**Density and volume per atom of crystals of three elements: calculated values**

Calculations were carried out with MACE 0.3.16 at the MACE-MPA-0+D3(BJ) level for 9 crystals of three elements. The density and volume per atom obtained are listed below. The column for the mean atomic mass is given by the formula and does not depend on the calculations.

| crystal | structure | density (g/cm³) | volume per atom (Å³) | mean atomic mass (u) |
|---|---|---|---|---|
| MgV2O6 | Amm2 | 2.67 | 15.35 | 25 |
| LiBeAs | P4/nmm | 3.68 | 13.67 | 30 |
| MgSnO2 | P4mm | 4.24 | 17.13 | 44 |
| HfSiO4 | Cmmm | 7.46 | 10.04 | 45 |
| NbSbO4 | Pnna | 5.46 | 14.13 | 46 |
| Ge2AsP | Cm | 4.76 | 21.88 | 63 |
| In2AsP | Pmn2_1 | 5.12 | 27.21 | 84 |
| WSeS | C2/m | 8.46 | 19.30 | 98 |
| GaIn4Sb5 | Imm2 | 5.65 | 33.45 | 114 |

The highest density in the table is found for WSeS (8.46 g/cm³), and the lowest for MgV2O6 (2.67 g/cm³). A higher density is, in most cases, accompanied by a higher mean atomic mass. Not every pair fits. For HfSiO4 the density is 7.46 g/cm³ and the mean atomic mass is 45 u. For In2AsP they are 5.12 g/cm³ and 84 u. The mean atomic mass of HfSiO4 is lower, although its density is higher. Heavier atoms and a lower density are both found for In2AsP relative to HfSiO4. The explanation lies in the room the atoms take up: a volume per atom of 27.21 Å³ is obtained for In2AsP, compared with 10.04 Å³ for HfSiO4. With density given by mean atomic mass over volume per atom, the volume difference determines the order.